The table below lists the substitution energy, distance to the site's neighbours and gap between filled and empty levels of 8 selenium-doped crystals, all calculated with r2SCAN in the unnamed plane-wave code.

| crystal | crystal structure | defect | substitution energy (eV) | mean distance to neighbours (Å) | gap between filled and empty levels (eV) |
|---|---|---|---|---|---|
| Li7TaO6 | R3 | Se-doped, cell of 56 atoms | 4.332 | 2.38 | 3.852 |
| AlAgO2 | R-3m | Se-doped, cell of 52 atoms | 5.340 | 2.35 | 1.701 |
| ZnO | wurtzite | Se-doped, cell of 36 atoms | 5.076 | 2.25 | 0.955 |
| CdCu2SiTe4 | I-42m | Se-doped, cell of 32 atoms | −0.353 | 2.49 | 0.691 |
| Nb2W2MoS10 | – | Se-doped, sheet, cell of 30 atoms | 0.398 | 2.57 | 0.000 |
| Ga4Sb2AsP | Pm | Se-doped, cell of 32 atoms | 0.419 | 2.59 | 0.000 |
| BN | wurtzite | Se-doped, cell of 48 atoms | 15.012 | 1.98 | 0.000 |
| GaIn4SbP4 | R3m | Se-doped, cell of 30 atoms | 0.291 | 2.70 | 0.000 |

Sorting the table by substitution energy shows that the distance to the site's neighbours mostly goes the other way, so a higher substitution energy tends to go with a smaller distance to the site's neighbours. Not every crystal fits, though. Se-doped Ga4Sb2AsP has a substitution energy of 0.419 eV against −0.353 eV for Se-doped CdCu2SiTe4, but its distance to the site's neighbours, at 2.59 Å, is larger than the 2.49 Å of Se-doped CdCu2SiTe4.

Each defect is neutral, and any atom added or removed is exchanged with its pure element.